### Computed defect formation energy and gap between filled and empty levels for point defects in crystals that contain yttrium

Calculation setup: r2SCAN, code unnamed. The table gives defect formation energy and gap between filled and empty levels for 12 point defects in crystals that contain yttrium.

```
crystal    crystal structure                                                    defect  defect formation energy (eV)  gap between filled and empty levels (eV)
Y2Sc4O9                   R3          Sc-on-Y antisite (7-fold site), cell of 60 atoms                          0.26                                      4.12
YSc2Ga2N5               R-3m                          H interstitial, cell of 31 atoms                          1.24                                      0.00
YSc3AlN5                 R3m                          N interstitial, cell of 31 atoms                          2.85                                      0.00
Y2Sc2InN5               C2/m  N vacancy (next to 2 In, 1 Sc and 3 Y), cell of 29 atoms                          2.93                                      0.00
Y4Bi3Sb                Pm-3m                              Sb vacancy, cell of 31 atoms                          3.75                                      0.00
YScGaN3                 P3m1        N vacancy (next to 3 Sc and 3 Y), cell of 23 atoms                          4.63                                      0.00
YAlIn2O6                  R3                        In-on-Y antisite, cell of 40 atoms                          4.97                                      2.96
LaYNb2O8                  C2                 O vacancy (site 3 of 4), cell of 23 atoms                          6.34                                      1.10
BaY2O4                spinel                               O vacancy, cell of 27 atoms                          6.66                                      1.12
LaLuY2O6                P3m1   O vacancy (next to 3 La, 6 O and 3 Y), cell of 29 atoms                          6.77                                      1.33
La5YO9                    Cm                 O vacancy (site 4 of 9), cell of 44 atoms                          6.81                                      0.71
Y2Ti2O7                Fd-3m                              Ti vacancy, cell of 43 atoms                         16.07                                      0.00
```

Knowing the defect formation energy of a crystal here tells you little about its gap between filled and empty levels. Mean defect formation energy: 2.38 eV for the 5 crystals that contain scandium, 7.34 eV for the remaining ones. The defect formation energy of the Ti vacancy in Y2Ti2O7 is the highest in the set (16.07 eV), and that of the Sc-on-Y antisite in Y2Sc4O9 is the lowest (0.26 eV).

The defects are neutral, and their energies are for atoms exchanged with the pure elements.